# Antimony-doped crystals, calculated distance to the site's neighbours and change in volume per atom

This table holds calculated distance to the site's neighbours and change in volume per atom for 9 antimony-doped crystals. The method is GFN1-xTB, and the program is tblite 0.8.0.

```json
[
  {"crystal": "SiC", "crystal structure": "P6_3mc", "defect": "Sb-doped, +1.2% biaxial strain in the (0001) plane, cell of 32 atoms", "mean distance to neighbours (Å)": 2.20, "change in volume (%)": 1.54},
  {"crystal": "Si5Ge7", "crystal structure": "P3m1", "defect": "Sb-doped, cell of 36 atoms", "mean distance to neighbours (Å)": 2.66, "change in volume (%)": 0.89},
  {"crystal": "CoSi", "crystal structure": "P2_13", "defect": "Sb-doped, cell of 32 atoms", "mean distance to neighbours (Å)": 2.64, "change in volume (%)": 0.85},
  {"crystal": "Si5Ge6Sn", "crystal structure": "P31m", "defect": "Sb-doped, cell of 36 atoms", "mean distance to neighbours (Å)": 2.70, "change in volume (%)": 0.29},
  {"crystal": "PtS", "crystal structure": "P4_2/m", "defect": "Sb-doped, cell of 32 atoms", "mean distance to neighbours (Å)": 2.50, "change in volume (%)": 0.13},
  {"crystal": "SiGeSn", "crystal structure": "Cm", "defect": "Sb-doped, cell of 24 atoms", "mean distance to neighbours (Å)": 2.68, "change in volume (%)": 0.06},
  {"crystal": "Si7Sn", "crystal structure": "R3", "defect": "Sb-doped, cell of 32 atoms", "mean distance to neighbours (Å)": 2.71, "change in volume (%)": 0.05},
  {"crystal": "Ru", "crystal structure": "hcp", "defect": "Sb-doped, cell of 36 atoms", "mean distance to neighbours (Å)": 2.78, "change in volume (%)": -0.27},
  {"crystal": "MoSeS", "crystal structure": "P-6m2", "defect": "Sb-doped, cell of 24 atoms", "mean distance to neighbours (Å)": 2.81, "change in volume (%)": -2.26}
]
```

Of all entries, Sb-doped SiC has the largest change in volume per atom (1.54 %) and Sb-doped MoSeS the smallest (−2.26 %). As distance to the site's neighbours rises, change in volume per atom mostly falls. Compare Sb-doped Si5Ge7 with Sb-doped PtS. With 2.66 Å, Sb-doped Si5Ge7 has the larger distance to the site's neighbours (against 2.50 Å), yet its change in volume per atom of 0.89 % is larger than the 0.13 % of Sb-doped PtS. Mean change in volume per atom: 0.61 % for the 6 crystals that contain silicon, −0.80 % for the rest.